## Crystals of space group P-3m1 compared by transverse speed of sound, formation energy and density of states near the Fermi level

This table covers 15 crystals of space group P-3m1. It shows transverse speed of sound, formation energy and density of states near the Fermi level. Each value is an r2SCAN result from the unnamed code.

```
crystal   transverse speed of sound (km/s)  formation energy (eV/atom)  DOS within 0.2 eV of the Fermi level (states/eV per atom)
CuAgSn2                                1.9                      0.0506                                                      0.332
AlIn2Sb3                               1.6                     -0.0198                                                      0.558
Nb4W5                                  2.5                     -0.0563                                                      0.544
NiAgSn2                                2.1                     -0.0644                                                      0.392
LaSi2Ge2                               2.4                     -0.2382                                                      0.524
TaMo2C2N                               3.7                     -0.2836                                                      0.457
LaMg2Ge2                               2.6                     -0.5726                                                      0.539
TaNb2C3                                4.7                     -0.7139                                                      0.326
Zr2PC                                  3.5                     -1.0964                                                      0.543
Zr2TaC2N                               4.5                     -1.3103                                                      0.260
Hf2TaC2N                               3.8                     -1.3264                                                      0.225
Hf2TiC2N                               4.3                     -1.4091                                                      0.171
TiNbN2                                 4.9                     -1.5763                                                      0.350
ZrHf2CN2                               4.0                     -1.6991                                                      0.265
Zr2HfN3                                4.2                     -1.9297                                                      0.303
```

Look at transverse speed of sound and formation energy side by side. A higher transverse speed of sound usually comes with a lower formation energy. Not every crystal fits. TaNb2C3 has a higher transverse speed of sound than ZrHf2CN2 (4.7 km/s against 4.0 km/s), but a higher formation energy (-0.7139 eV/atom against -1.6991 eV/atom).